Maximum gap near the Fermi level and maximum atomic spin moment of point defects in crystals that contain caesium

This entry collects maximum gap near the Fermi level and maximum atomic spin moment for 7 point defects in crystals that contain caesium. None of the values is measured: I calculated all of them in SIESTA with AM05. The structures used here had been relaxed beforehand with r2SCAN, not with the method of the calculations themselves.

| crystal | crystal structure | defect | max. gap near the Fermi level (eV) | max. spin moment of an atom (μB) |
|---|---|---|---|---|
| CsMnF3 | cubic perovskite | Cu-doped, cell of 30 atoms | 1.70 | 4.6 |
| Cs2ScCoBr6 | P-3m1 | Br vacancy, cell of 29 atoms | 0.42 | 1.9 |
| CsNiCl3 | P6_3/mmc | 16.7% Cu | 0.71 | 1.4 |
| Cs2PtF6 | P-3m1 | 25% Sr | 2.10 | 0.6 |
| CsCuC2 | P4_2/mmc | P-doped, cell of 32 atoms | 1.39 | 0.4 |
| CsClO3 | P2_1/m | 12.5% Se | 4.76 | 0.2 |
| CsCaH3 | cubic perovskite | Ca vacancy, cell of 39 atoms | 2.75 | 0.2 |

- No crystal here exceeds the maximum gap near the Fermi level of CsClO3 with 12.5% Se, which is 4.76 eV, and none falls below that of the Br vacancy in Cs2ScCoBr6, which is 0.42 eV.
- On the whole, the maximum gap near the Fermi level is smaller where the maximum atomic spin moment is larger.
- Cu-doped CsMnF3 has a larger maximum atomic spin moment than CsNiCl3 with 16.7% Cu (4.6 μB against 1.4 μB), yet its maximum gap near the Fermi level is larger: 1.70 eV against 0.71 eV.